All values of surface energy and density of states near the Fermi level in the table refer to 8 films that contain iridium and were computed with GPAW at the PBEsol level.

| crystal | crystal structure | film | surface energy (J/m²) | DOS within 0.2 eV of the Fermi level (states/eV per atom) |
|---|---|---|---|---|
| Al3Cu2Ir(100) | Cmmm | 8.4 Å | 1.380 | 0.271 |
| LaIrSi3(100) | I4mm | 4.3 Å | 1.509 | 0.646 |
| IrSn(10-10) | NiAs type | 3.5 Å | 1.531 | 1.052 |
| AlIr2Si2(10-10) | P-3m1 | 7.1 Å | 2.035 | 0.350 |
| Al2CoIr(110) | Heusler | 12.4 Å | 2.176 | 0.413 |
| LiIr(11-20) | WC type | 4.0 Å | 2.234 | 1.137 |
| LiIr3(100) | Imm2 | 8.0 Å | 2.888 | 0.868 |
| IrRu3(100) | Imm2 | 6.7 Å | 3.800 | 1.306 |

Across the table, the surface energy generally follows the density of states near the Fermi level: where the density of states near the Fermi level is higher, the surface energy is usually higher too. Not all pairs follow the trend. For LaIrSi3(100), the density of states near the Fermi level is higher than for AlIr2Si2(10-10) (0.646 states/eV per atom against 0.350 states/eV per atom), while the surface energy of LaIrSi3(100) (1.509 J/m²) is lower than that of AlIr2Si2(10-10) (2.035 J/m²). A further exception concerns IrSn(10-10) and Al2CoIr(110): although IrSn(10-10) has the higher density of states near the Fermi level (1.052 states/eV per atom against 0.413 states/eV per atom), its surface energy of 1.531 J/m² is lower than the 2.176 J/m² found for Al2CoIr(110). The surface energy ranges from 1.380 J/m² for Al3Cu2Ir(100) to 3.800 J/m² for IrRu3(100).